Using PBEsol as implemented in VASP 6.6.1, we computed the maximum zone-centre phonon frequency without LO shift, bulk modulus and density of 8 crystals that contain strontium, and the table shows them side by side. No calculation is behind the mean atomic mass. The formula of each crystal determines it.

\begin{tabular}{lrrrrr}
\hline
crystal & structure & mean atomic mass (u) & max. phonon at Γ, no LO shift (cm⁻¹) & bulk modulus (GPa) & density (g/cm³) \\
\hline
SrCa3O4 & R-3m & 33.98 & 515.14 & 111.37 & 3.915 \\
SrF2 & fluorite & 41.87 & 286.56 & 73.67 & 4.349 \\
Sr2AsF & P4/mmm & 67.29 & 238.35 & 47.54 & 4.387 \\
SrCdAsBr & Pmm2 & 88.71 & 217.36 & 19.67 & 4.960 \\
Ba3SrTe4 & Pm-3m & 126.25 & 111.52 & 32.92 & 5.169 \\
SrAgP & P6\_3/mmc & 75.49 & 250.63 & 63.49 & 5.560 \\
BaSrBi & Imm2 & 144.64 & 109.56 & 25.90 & 5.896 \\
Sr2PbO3 & Immm & 71.74 & 487.58 & 76.36 & 6.902 \\
\hline
\end{tabular}

No other crystal in the table reaches the maximum zone-centre phonon frequency without LO shift of SrCa3O4, 515.14 cm⁻¹, and none falls below that of BaSrBi, 109.56 cm⁻¹. In most rows, bulk modulus and maximum zone-centre phonon frequency without LO shift move together: a higher bulk modulus usually comes with a higher maximum zone-centre phonon frequency without LO shift. Ba3SrTe4 and SrCdAsBr do not fit the pattern. The bulk modulus of Ba3SrTe4, 32.92 GPa, is higher than that of SrCdAsBr, 19.67 GPa, but its maximum zone-centre phonon frequency without LO shift is lower: 111.52 cm⁻¹ versus 217.36 cm⁻¹.